# Results for films that contain copper: ionisation energy, minimum direct gap and electron affinity

We calculated ionisation energy, minimum direct gap and electron affinity for 17 films that contain copper. The method was HSE06 and the program was VASP. The results are collected in the table below. The crystal structures were relaxed beforehand with r2SCAN, a different method from the one used for these values.

| crystal | crystal structure | film | ionisation energy (eV) | minimum direct gap (eV) | electron affinity (eV) |
|---|---|---|---|---|---|
| LaCuO2(11-20) | R-3m | 5.8 Å | 4.3 | 3.1 | 1.3 |
| CuSi2N3(110) | Cmc2_1 | 9.5 Å | 5.5 | 3.5 | 2.0 |
| CuI(110) | zinc blende | 10.5 Å | 5.6 | 2.9 | 2.7 |
| Cu2S(001) | P4_32_12 | 5.2 Å | 5.3 | 3.0 | 3.1 |
| NaCuSe(100) | P4/nmm | 10.1 Å | 4.2 | 1.1 | 3.1 |
| SrCuSb(11-20) | P6_3/mmc | 6.7 Å | 4.2 | 1.0 | 3.2 |
| GaCuSe2(110) | I-42d | 4.0 Å | 6.3 | 3.1 | 3.3 |
| CuBr(110) | zinc blende | 10.1 Å | 6.2 | 2.5 | 3.6 |
| CuCl(110) | zinc blende | 9.4 Å | 6.4 | 2.7 | 3.7 |
| InCuSe2(110) | I-42d | 4.1 Å | 5.9 | 2.3 | 3.7 |
| CuBiSeO(100) | P4/nmm | 9.7 Å | 4.7 | 0.7 | 4.0 |
| CuInS2(110) | I-42d | 7.8 Å | 5.8 | 1.7 | 4.1 |
| CuAgS(010) | Cmcm | 10.1 Å | 5.5 | 1.9 | 4.2 |
| In2CuAsSe2(100) | I-4m2 | 8.4 Å | 5.2 | 0.8 | 4.4 |
| TlCuSe2(110) | I-42d | 4.1 Å | 5.4 | 0.9 | 4.5 |
| CuSiAsS(11-20) | R3m | 9.4 Å | 5.7 | 1.3 | 4.7 |
| Cu2O(311) | Pn-3m | 7.6 Å | 5.7 | 0.9 | 5.0 |

The electron affinity is largest for Cu2O(311) (5.0 eV) and smallest for LaCuO2(11-20) (1.3 eV). Compare the columns for minimum direct gap and electron affinity. Where the minimum direct gap is larger, the electron affinity is mostly smaller. CuCl(110) and NaCuSe(100) go against this tendency. CuCl(110) has the larger minimum direct gap of the two (2.7 eV and 1.1 eV), but its electron affinity of 3.7 eV is larger than that of NaCuSe(100), which is 3.1 eV. CuSiAsS(11-20) and CuBiSeO(100) also go against the tendency. With 1.3 eV, the minimum direct gap of CuSiAsS(11-20) is larger than the 0.7 eV of CuBiSeO(100). Its electron affinity, however, is larger, at 4.7 eV compared with 4.0 eV.